**Data on crystals of space group R3m: elastic constant C13, Young's modulus and mean nearest-neighbour distance**

This table collects calculated elastic constant C13, Young's modulus and mean nearest-neighbour distance for 11 crystals of space group R3m, obtained with PBE+D3(BJ) as implemented in the unnamed plane-wave code.

```
crystal     C13 (GPa)  Young's modulus (GPa)  mean nearest-neighbour distance (Å)
ZnSiN2           91.6                 235.88                                1.779
BiSbTe3          27.6                  61.28                                3.062
BiSbSe2S         23.2                  60.34                                2.811
BiSbS3           20.9                  60.55                                2.737
Cd2AsCl          15.2                  18.87                                2.615
InSe             13.5                  37.91                                2.661
Ga2In2Te3S       13.0                  40.41                                2.652
GaInSeS          12.0                  45.72                                2.506
KYI2F2           11.9                  20.06                                2.636
GaInSe2          11.9                  43.30                                2.570
LuTlAsCl         10.5                  33.99                                2.822
```

In this set of crystals, the elastic constant C13 does not follow the mean nearest-neighbour distance in any clear way. At 3.062 Å, the mean nearest-neighbour distance of BiSbTe3 is the largest in the table, while ZnSiN2 has the smallest, 1.779 Å.